We begin with a table of 12 point defects in crystals that contain germanium, giving the change in volume per atom, maximum gap near the Fermi level and distance to the site's neighbours of each as calculated with rev-vdW-DF2 in the program VASP 6.6.1.

| crystal | crystal structure | defect | change in volume (%) | max. gap near the Fermi level (eV) | mean distance to neighbours (Å) |
|---|---|---|---|---|---|
| Ge3SnTeSe3 | Pm | 16.7% P | -2.74 | 0.520 | 2.4582 |
| Ge2Sb2Te5 | P-3m1 | 12.5% Cu | -2.62 | 0.349 | 2.8603 |
| GeBi3SbTe7 | P3m1 | 4.76% As | -2.06 | 0.240 | 2.8592 |
| GeSb2S4 | R3m | Mg-doped, cell of 28 atoms | -1.95 | 0.393 | 2.6559 |
| GeBi4Te7 | P-3m1 | 4.76% As | -1.82 | 0.377 | 3.0759 |
| Ge8Se7S | Pm | 7.14% Br | -1.24 | 0.583 | 2.9175 |
| ScGe2SbTe5 | P3m1 | 20% Cl | -1.08 | 0.341 | 2.9639 |
| La2GeI2 | R-3m | 7.14% Te | -0.41 | 0.333 | 3.1363 |
| GeI2 | CdI2 type | Mg-doped, cell of 27 atoms | -0.37 | 1.978 | 2.9407 |
| GeBi2Sb2Te7 | P3m1 | 16.7% Pb | -0.30 | 0.262 | 3.2160 |
| GeSb2Te4 | R3m | 6.25% I | 0.77 | 0.218 | 3.2420 |
| GeBi2Te4 | R-3m | I-doped, cell of 28 atoms | 1.25 | 0.577 | 3.2489 |

Of all the crystals listed, I-doped GeBi2Te4 has the largest change in volume per atom (1.25 %) and Ge3SnTeSe3 with 16.7% P the smallest (-2.74 %). As a general tendency, where the distance to the site's neighbours is larger, the change in volume per atom is larger too. Compare Ge2Sb2Te5 with 12.5% Cu with Mg-doped GeSb2S4. The distance to the site's neighbours of Ge2Sb2Te5 with 12.5% Cu is larger (2.8603 Å against 2.6559 Å), while its change in volume per atom is smaller (-2.62 % against -1.95 %).